# A table of band gaps for crystals that contain chlorine

For 14 crystals that contain chlorine, the band gaps were calculated with RPBE using GPAW 26.7.0, and the results are given below. The calculations used crystal structures that had been relaxed beforehand with PBEsol. The mean atomic mass is taken from the formula, so it is not an output of the calculations.

| crystal | band gap (eV) | mean atomic mass (u) |
|---|---|---|
| MgCl2 (rutile) | 4.7 | 31.74 |
| Cs2Pb2Br3Cl3 (P4mm) | 2.0 | 102.63 |
| RbBr2Cl (P4/mmm) | 1.7 | 70.18 |
| HgPb2Cl6 (I4/mmm) | 0.9 | 91.97 |
| CuCl (wurtzite) | 0.6 | 49.50 |
| InAgAsCl (R3m) | 0.5 | 83.27 |
| InAuAsCl (R3m) | 0.3 | 105.54 |
| InCuAsCl (R3m) | 0.3 | 72.18 |
| Sr2TiN2Cl2 (I4/mmm) | 0.2 | 46.00 |
| MgZr2N3Cl (P4/mmm) | 0.0 | 40.60 |
| MgZr2P3Cl (P4/mmm) | 0.0 | 47.88 |
| Pt2NCl (P-4m2) | 0.0 | 109.90 |
| MgZr2As3Cl (P4/mmm) | 0.0 | 66.71 |
| Mg2Cr2P2BrCl (Cmm2) | 0.0 | 41.24 |

Comparing the mean atomic mass with the band gap across the table reveals no clear pattern. The band gap does not change in one direction along the series InCuAsCl 0.3 eV, InAgAsCl 0.5 eV, InAuAsCl 0.3 eV, although only one element moves down its group.

With RPBE, calculated band gaps usually fall below the measured values. Not all of these crystals are known to be makeable, since some exist only on paper, and calculations of this kind do not settle the question.